## Shear modulus, bulk modulus and density of crystals that contain oxygen

Below are the shear modulus, bulk modulus and density of 7 crystals that contain oxygen. The values are results of revPBE+D3(BJ) calculations carried out with CP2K 2026.2.

```
crystal    structure  shear modulus (GPa)  bulk modulus (GPa)  density (g/cm³)
SiO2          rutile               226.18               290.4             4.25
SiO2        I4_1/amd               159.25               229.2             3.88
SiGeSn2O8       P2/m                67.78               170.6             6.11
MgO        rock salt               136.15               155.4             3.55
Mg2GeSnO6         R3                88.15               151.2             5.19
BaCa2PbO      P4/mmm                33.42                45.5             5.50
Ba2CaPbO      P4/mmm                27.99                39.5             5.92
```

With 6.11 g/cm³, SiGeSn2O8 has the highest density in the table, while MgO has the lowest, 3.55 g/cm³. There is a tendency for the density to be lower in crystals whose shear modulus is higher. SiO2 (rutile) has a higher shear modulus than MgO (226.18 GPa against 136.15 GPa), but its density is higher (4.25 g/cm³ against 3.55 g/cm³).